The elastic constant C13, bulk modulus, elastic constant C11 and density of 10 crystals that contain indium follow. They were calculated with VASP 6.6.1, using PBEsol.

```
crystal             C13 (GPa)  bulk modulus (GPa)  C11 (GPa)  density (g/cm³)
KInTe2 (I4/mcm)          8.37                19.2         32            5.096
YIn5N6 (P-3m1)          94.85               175.3        326            8.042
In2CdSiAs4 (I-42m)      49.03                61.0         89            5.360
GaIn2As2P (P3m1)        34.45                62.4        110            5.228
YInN2 (R-3m)            94.20               172.2        328            7.193
In3Sb2P (P3m1)          28.53                48.1         81            5.449
InAgSe2 (P3m1)          36.27                50.6         67            5.730
Al2In3As3P2 (R3m)       36.69                66.2        117            4.566
InPd5 (P-62m)          130.27               183.3        267           11.726
AlIn3Sb2P2 (R3m)        32.00                53.9         87            4.935
```

The density is highest for InPd5, 11.726 g/cm³, and lowest for Al2In3As3P2, 4.566 g/cm³. As a rule, the elastic constant C13 is higher where the density is higher. The rule is not strict. An exception: In3Sb2P has a higher density than Al2In3As3P2 (5.449 g/cm³ against 4.566 g/cm³). Its elastic constant C13 is lower all the same (28.53 GPa against 36.69 GPa). Crystals that contain phosphorus: 4 entries, mean density 5.044 g/cm³. All others: mean density 7.191 g/cm³.